**Calculated effective hole mass and minimum direct gap of sheets that contain selenium**

For 6 sheets that contain selenium, the effective hole mass and minimum direct gap were calculated with PBE, using GPAW. The values are collected below. The crystal structures were relaxed beforehand with PBE+D3(BJ), a different method from the one used for these values.

\begin{tabular}{lrrr}
\hline
crystal & form & hole mass (mₑ) & minimum direct gap (eV) \\
\hline
Ga2SeS & 3 layers & 3.17 & 1.39 \\
Ga2InSe2S & single layer & 2.54 & 2.03 \\
InSe & 2 layers & 2.21 & 1.16 \\
Ga2TeSe & 3 layers & 1.19 & 0.66 \\
GeSn2Se6 & 2 layers & 0.31 & 0.55 \\
Hf3Se2S4 & 2 layers & 0.21 & 0.84 \\
\hline
\end{tabular}

Sorting by minimum direct gap roughly sorts by effective hole mass as well, in the same direction. This does not hold for Ga2InSe2S against Ga2SeS. With 2.03 eV its minimum direct gap is larger than the 1.39 eV of Ga2SeS, but its effective hole mass is smaller: 2.54 mₑ compared with 3.17 mₑ. The mean minimum direct gap is 1.42 eV for the 3 crystals that contain sulfur and 0.79 eV for those that do not.